Densities of states near the Fermi level of crystals that contain germanium

Calculated with LAK in VASP, the densities of states near the Fermi level of 13 crystals that contain germanium are listed here. Structures come from an earlier relaxation with LDA. Mean atomic mass needs no calculation and is derived from the formula.

\begin{tabular}{lrrr}
\hline
crystal & structure & DOS within 0.2 eV of the Fermi level (states/eV per atom) & mean atomic mass (u) \\
\hline
CdGeBi2 & P-4m2 & 0.42 & 150.8 \\
Ta4Ge3C & P-43m & 0.43 & 119.2 \\
PdPt3Si3Ge & Pm & 0.22 & 106.1 \\
GeSnPb2C2 & P3m1 & 0.37 & 105.0 \\
Hf2GeSnC2 & P3m1 & 0.26 & 95.4 \\
ZrTaSiGe & Pmm2 & 0.40 & 93.2 \\
Ge3Sn4C & P-43m & 0.06 & 88.1 \\
Ge3Sn & R3m & 0.01 & 84.1 \\
Ni4PtGe3 & Pm & 0.47 & 81.0 \\
CoNiPd2Ge4 & Pm & 0.28 & 77.6 \\
Ni3PtSi3Ge & Pm & 0.27 & 66.0 \\
ZrTiSiGe & Pmm2 & 0.36 & 60.0 \\
GaSiGeO6 & P2 & 0.87 & 29.6 \\
\hline
\end{tabular}

The highest density of states near the Fermi level is that of GaSiGeO6, at 0.87 states/eV per atom, and the lowest is that of Ge3Sn, at 0.01 states/eV per atom. Across these crystals, density of states near the Fermi level and mean atomic mass appear unrelated. Split by whether they contain tin, the crystals give mean densities of states near the Fermi level of 0.17 states/eV per atom for the 4 that do and 0.41 states/eV per atom for the others.